For each of 8 crystals that contain calcium, the density, volume per atom, minimum direct gap and effective electron mass were calculated with PBE, using VASP 6.6.1, and are entered in the table. Calculations of this kind say nothing about whether each crystal can actually be made, and some of them are known only on paper.

| crystal | density (g/cm³) | volume per atom (Å³) | minimum direct gap (eV) | electron mass (mₑ) |
|---|---|---|---|---|
| Ca3Zn6BiAs3P2 (P31m) | 5.1 | 21.778 | 0.317 | 0.14 |
| CaLa4HgSe8 (I-4) | 6.3 | 26.830 | 0.444 | 0.16 |
| Ca2Zn5O7 (R3m) | 4.4 | 13.860 | 1.071 | 0.23 |
| CaAl4PbTe8 (P422) | 5.0 | 32.574 | 1.527 | 0.25 |
| Ca6GaN5 (P6_3/mcm) | 3.0 | 17.704 | 0.917 | 0.34 |
| SrCaZr2O6 (Fm-3m) | 4.7 | 14.357 | 3.301 | 0.52 |
| CaLi4B2O6 (Pnnm) | 2.3 | 10.213 | 4.814 | 0.62 |
| BaCaTi2O6 (P-6m2) | 4.4 | 14.086 | 1.619 | 0.86 |

In crystals whose volume per atom is larger, the density is mostly higher. Compare Ca6GaN5 with Ca2Zn5O7: Ca6GaN5 has the larger volume per atom (17.704 Å³ against 13.860 Å³) but the lower density (3.0 g/cm³ against 4.4 g/cm³). Mean atomic mass in u divided by volume per atom in Å³, times 1.6605, gives density in g/cm³.